Collected here are 12 films that contain indium together with their electron affinity, ionisation energy and band gap, as calculated in CP2K with PBE+D3. All structures had been relaxed with PBEsol before the properties were calculated with a different method.

| crystal | crystal structure | film | electron affinity (eV) | ionisation energy (eV) | band gap (eV) |
|---|---|---|---|---|---|
| AlInCu2O4(11-20) | P-3m1 | 4.6 Å | 4.153 | 4.44 | 0.286 |
| InAs(110) | zinc blende | 15.1 Å | 4.311 | 4.80 | 0.489 |
| GaInSb2(11-20) | P3m1 | 6.7 Å | 4.312 | 4.81 | 0.498 |
| Ga4InSb5(11-20) | R3m | 8.8 Å | 3.916 | 4.49 | 0.578 |
| Al2GaIn3N6(010) | Cm | 5.0 Å | 4.385 | 4.99 | 0.610 |
| AlInAsP(11-20) | P3m1 | 6.1 Å | 4.587 | 5.43 | 0.839 |
| AlGaInAs3(100) | Imm2 | 8.2 Å | 4.012 | 4.98 | 0.969 |
| AlIn2Sb3(100) | I-4m2 | 4.5 Å | 3.764 | 4.82 | 1.051 |
| InAlN2(010) | Pna2_1 | 6.6 Å | 4.204 | 5.55 | 1.344 |
| Al4InP5(11-20) | R3m | 7.8 Å | 4.339 | 5.73 | 1.387 |
| Al2InP3(11-20) | P3m1 | 7.9 Å | 4.313 | 5.75 | 1.434 |
| In2O3(0001) | R-3c | 9.7 Å | 5.106 | 6.61 | 1.501 |

Crystals with a higher ionisation energy tend to have a larger band gap as well. Not every pair fits, however. Compared with AlIn2Sb3(100), Al2GaIn3N6(010) has the higher ionisation energy, 4.99 eV against 4.82 eV, and still its band gap of 0.610 eV is smaller than the 1.051 eV of AlIn2Sb3(100). The largest band gap belongs to In2O3(0001) (1.501 eV) and the smallest to AlInCu2O4(11-20) (0.286 eV).